### Computed density and mean nearest-neighbour distance of crystals of four elements

Below are density and mean nearest-neighbour distance of 14 crystals of four elements, calculated with PET-OMat-S using UPET 0.3.1. Unlike the other columns, the mean atomic mass needs no calculation beyond the formula.

| crystal | density (g/cm³) | mean nearest-neighbour distance (Å) | mean atomic mass (u) |
|---|---|---|---|
| NaLiCr2F8 (Immm) | 3.1 | 1.9712 | 23.83 |
| CuCSN (R3m) | 2.9 | 1.4769 | 30.41 |
| V2FeAuO7 (C2) | 5.2 | 1.8009 | 42.43 |
| Co2Ni2SiGe3 (P1) | 7.6 | 2.3267 | 60.15 |
| Ba2CuWO6 (Fm-3m) | 7.4 | 2.1673 | 61.80 |
| TlSn2SbO6 (Amm2) | 7.6 | 2.1257 | 65.96 |
| WMoSi2Ge2 (Cmm2) | 9.2 | 2.6472 | 80.20 |
| Sc2Ge2Te4S (Cm) | 5.2 | 2.7472 | 86.40 |
| In4GeSb2S (I-42m) | 5.1 | 2.7296 | 100.94 |
| In3CuAg3Sn (Pmm2) | 8.4 | 2.8130 | 106.29 |
| Pd2Ir3RuSi3 (Amm2) | 12.5 | 2.4069 | 108.31 |
| CoNiPd2Pt2 (P2_1/m) | 14.2 | 2.6049 | 120.10 |
| ZnHgBiBr (P3m1) | 6.5 | 2.7168 | 138.71 |
| In2NiAu4Sn (Pmm2) | 12.2 | 2.7567 | 149.37 |

Of all entries, In3CuAg3Sn has the largest mean nearest-neighbour distance (2.8130 Å) and CuCSN the smallest (1.4769 Å). Crystals with a higher mean atomic mass mostly have a larger mean nearest-neighbour distance as well. CoNiPd2Pt2 and Sc2Ge2Te4S go against this: CoNiPd2Pt2 has the higher mean atomic mass of the two (120.10 u against 86.40 u), yet its mean nearest-neighbour distance is smaller, 2.6049 Å against 2.7472 Å. The tendency also fails for ZnHgBiBr and In3CuAg3Sn. Although ZnHgBiBr has the higher mean atomic mass of the two (138.71 u versus 106.29 u), its mean nearest-neighbour distance is smaller: 2.7168 Å against 2.8130 Å.